### Change in volume per atom and distance to the site's neighbours for a set of point defects in crystals that contain aluminium

Here we collect calculated values of the change in volume per atom and distance to the site's neighbours for 16 point defects in crystals that contain aluminium. Every value comes from PET-OMat-S calculations run in UPET 0.3.1.

| crystal | crystal structure | defect | change in volume (%) | mean distance to neighbours (Å) |
|---|---|---|---|---|
| Ti2AlPt2P | R3m | Co-doped, cell of 24 atoms | -2.286 | 2.4461 |
| Al6Sb4AsP | C222 | Si-doped, cell of 24 atoms | -1.945 | 2.4473 |
| NbAl3 | I4/mmm | 20% Mn | -1.813 | 2.7801 |
| TiAlMo2C2 | P6_3/mmc | 6.25% V | -0.334 | 2.0397 |
| AlIn4As5 | R3m | 6.67% Si | -0.311 | 2.5830 |
| BaAl4 | I4/mmm | 11.1% K | -0.203 | 3.5677 |
| TiNbAl2Ru4 | P4/mmm | Zn-doped, cell of 32 atoms | 0.065 | 2.6683 |
| AlAgSeS | R3m | As-doped, +3% biaxial strain in the (0001) plane, cell of 28 atoms | 0.371 | 2.5494 |
| Al3Ga3PN5 | P3m1 | Zn-doped, cell of 36 atoms | 0.915 | 2.0985 |
| Ti4Al3Mo | Cm | 25% Nb, −3% biaxial strain in the (100) plane | 1.105 | 2.9403 |
| AlIn3N4 | P3m1 | 25% C | 1.592 | 2.2075 |
| Ti2NbAl9 | C2/m | Sn-doped, cell of 24 atoms | 1.981 | 2.8973 |
| Al2SbAs | P-4m2 | 12.5% Hg | 2.020 | 2.7148 |
| AlGaO3 | R32 | Pb-doped, cell of 40 atoms | 3.502 | 2.2500 |
| Al3CoNi2 | P-3m1 | 16.7% Au | 4.090 | 2.6305 |
| Al4Cu | I4/mmm | 25% Ge | 4.425 | 2.8460 |

Sorting the crystals by change in volume per atom does not bring any clear order to the distance to the site's neighbours. Averaged over the 3 crystals that contain phosphorus, the distance to the site's neighbours is 2.3306 Å. For the remaining crystals it is 2.6673 Å.